## Crystals that contain iron, with calculated degree of spin polarisation near the Fermi level and density

Values of degree of spin polarisation near the Fermi level and density for 8 crystals that contain iron. They were calculated in GPAW 26.7.0 with LDA.

```
crystal             degree of spin polarisation (%)  density (g/cm³)
Ba2FeI6 (Fm-3m)                               72.09              6.2
Fe3Si (Cu3Au type)                            51.88              7.8
MnFe2Si (Heusler)                             95.42              7.9
FeNi3 (Cu3Au type)                            59.57              9.4
FeRh (Cmmm)                                   18.63             10.6
FeRu2Sn (Heusler)                             39.37             11.1
FePd3 (Cu3Au type)                            50.19             11.5
FePt3 (Cu3Au type)                            38.74             19.1
```

Degree of spin polarisation near the Fermi level and density tend to move in opposite directions. Where the degree of spin polarisation near the Fermi level is higher, the density is mostly lower. An example that breaks the trend is FePd3, whose degree of spin polarisation near the Fermi level of 50.19 % is higher than the 18.63 % of FeRh, but whose density of 11.5 g/cm³ is higher than the 10.6 g/cm³ of FeRh. FeRu2Sn and FePt3 have nearly the same degree of spin polarisation near the Fermi level, 39.37 % and 38.74 %. Their density differs clearly: 11.1 g/cm³ for FeRu2Sn, 19.1 g/cm³ for FePt3. For degree of spin polarisation near the Fermi level, the top value is 95.42 %, for MnFe2Si. The bottom value is 18.63 %, for FeRh.